# Mean nearest-neighbour distance, density and formation energy for a set of crystals that contain rhodium

For 7 crystals that contain rhodium, the mean nearest-neighbour distance, density and formation energy were calculated with rMS-RPBEl in VASP 6.6.1, and the results are collected in the table. The mean atomic mass requires no calculation beyond the formula, so it is not a computed result.

| crystal | structure | mean nearest-neighbour distance (Å) | density (g/cm³) | mean atomic mass (u) | formation energy (eV/atom) |
|---|---|---|---|---|---|
| Ti3Co4Rh | R-3m | 2.404 | 7.95 | 60.28 | -0.38 |
| RhIrMo6 | P-4m2 | 2.549 | 11.88 | 108.85 | -0.05 |
| PtRh3 | I4/mmm | 2.703 | 14.95 | 125.95 | -0.03 |
| RhMo3 | Pm-3n | 2.549 | 10.68 | 97.69 | 0.00 |
| Zr3Al3Cu2Rh | P-62m | 2.613 | 6.38 | 64.96 | -0.63 |
| RhIrMo6 | Pm-3 | 2.550 | 11.88 | 108.85 | -0.05 |
| TaRh | P4/mmm | 2.780 | 15.16 | 141.93 | -0.51 |

The density ranges from 6.38 g/cm³ for Zr3Al3Cu2Rh to 15.16 g/cm³ for TaRh. The density generally follows the mean atomic mass. A higher mean atomic mass usually comes with a higher density, though not in every case. One counterexample is Zr3Al3Cu2Rh, whose mean atomic mass of 64.96 u is higher than that of Ti3Co4Rh (60.28 u), although its density, 6.38 g/cm³, is lower than the 7.95 g/cm³ of Ti3Co4Rh. Despite heavier atoms, Zr3Al3Cu2Rh has the lower density, since they take up more space (16.900 Å³ per atom against 12.591 Å³ for Ti3Co4Rh). With density defined as mean atomic mass over volume per atom, the volume difference settles the comparison.